Calculated work function and net spin moment per atom, films that contain palladium

We calculate work function and net spin moment per atom for 11 films that contain palladium with PBE, running SIESTA, and list the results below. The structures come from an earlier relaxation with PBEsol, a different method from the one used here.

| crystal | crystal structure | film | work function (eV) | net moment per atom (μB) |
|---|---|---|---|---|
| Co2Pd4Si3(010) | Amm2 | 10.3 Å | 4.63 | 0.154 |
| InNi3Pd(100) | – | 7 Å, In at the surface | 4.21 | 0.359 |
| NiPd(11-20) | R-3m | 8.0 Å | 4.40 | 0.553 |
| Ni5Pd(100) | – | 8 Å, Ni at the surface | 4.06 | 0.640 |
| FeNi2Pd2Pt(100) | C2 | 8.7 Å | 5.02 | 0.905 |
| FePd3(111) | Cu3Au type | 6.6 Å | 4.90 | 1.046 |
| Co3Pd2(110) | I4/mmm | 7.4 Å | 4.60 | 1.249 |
| Co3Pd(110) | Pmmm | 4.1 Å | 4.85 | 1.461 |
| MnCoNiPd(110) | Pmm2 | 8.5 Å | 4.50 | 1.629 |
| FePd(11-20) | R-3m | 4.0 Å | 4.28 | 1.699 |
| Fe3Pd(110) | Fm-3m | 6.2 Å | 4.47 | 2.243 |

FeNi2Pd2Pt(100) has the largest work function in the table, at 5.02 eV, and Ni5Pd(100) the smallest, at 4.06 eV. Comparing the net spin moment per atom with the work function across the table reveals no clear pattern.